Point defects in crystals that contain strontium: calculated defect formation energy and density of states near the Fermi level

We calculated the defect formation energy and density of states near the Fermi level of 17 point defects in crystals that contain strontium with r2SCAN in VASP 6.6.1, and the table collects the results.

```
crystal      crystal structure                                                defect  defect formation energy (eV)  DOS within 0.4 eV of the Fermi level (states/eV per atom)
Sr                         bcc                      O interstitial, cell of 33 atoms                          -5.7                                                      1.366
KSrNbPO6                 F-43m                    Sr-on-K antisite, cell of 40 atoms                          -1.4                                                      0.454
SrCu2O3                   Cmmm                     Li interstitial, cell of 37 atoms                          -1.4                                                      0.302
SrCd2Sb2                 P-3m1                   Sr-on-Cd antisite, cell of 30 atoms                          -1.0                                                      0.013
SrCu4As2                  R-3m  Cu vacancy (next to 4 As and 6 Cu), cell of 27 atoms                           0.0                                                      0.208
SrNi2Ge               P6_3/mmc                          Ni vacancy, cell of 31 atoms                           0.6                                                      0.574
SrAu5                   P6/mmm            Au vacancy (8-fold site), cell of 53 atoms                           0.7                                                      0.327
SrGa2Au2                P4/nmm            Au vacancy (4-fold site), cell of 29 atoms                           1.1                                                      0.438
Sr2AlGa3Au4              P-4m2            Ga vacancy (5-fold site), cell of 29 atoms                           1.2                                                      0.425
Ba2Sr7                   P-3m1                     Ba interstitial, cell of 37 atoms                           1.3                                                      1.376
BaSr3                    Fm-3m                     Ba interstitial, cell of 33 atoms                           1.3                                                      1.351
SrGa2NiPt               P4/nmm     Ni-on-Ga antisite (4-fold site), cell of 30 atoms                           1.4                                                      0.525
Sr4AlMoO8                 Cmmm                     Al interstitial, cell of 29 atoms                           1.5                                                      0.086
SrCaCu2P2                P-3m1                   Ca-on-Cu antisite, cell of 24 atoms                           1.8                                                      0.303
Sr2AlMoO6                Fm-3m                           O vacancy, cell of 39 atoms                           5.6                                                      0.239
Sr2TiNbO6               P4/mmm            O vacancy (next to 2 Ti), cell of 29 atoms                           6.6                                                      0.303
SrW4O12                  Im-3m                           W vacancy, cell of 33 atoms                          13.3                                                      0.335
```

The Ba interstitial in Ba2Sr7 has the highest density of states near the Fermi level in the table, 1.376 states/eV per atom, and the Sr-on-Cd antisite in SrCd2Sb2 the lowest, 0.013 states/eV per atom. No clear link between density of states near the Fermi level and defect formation energy can be seen in these values. The Li interstitial in SrCu2O3 and the O vacancy in Sr2TiNbO6 have nearly the same density of states near the Fermi level, 0.302 states/eV per atom and 0.303 states/eV per atom, but clearly different defect formation energies, -1.4 eV and 6.6 eV. Only neutral defects appear, and their energies are taken relative to the pure elements.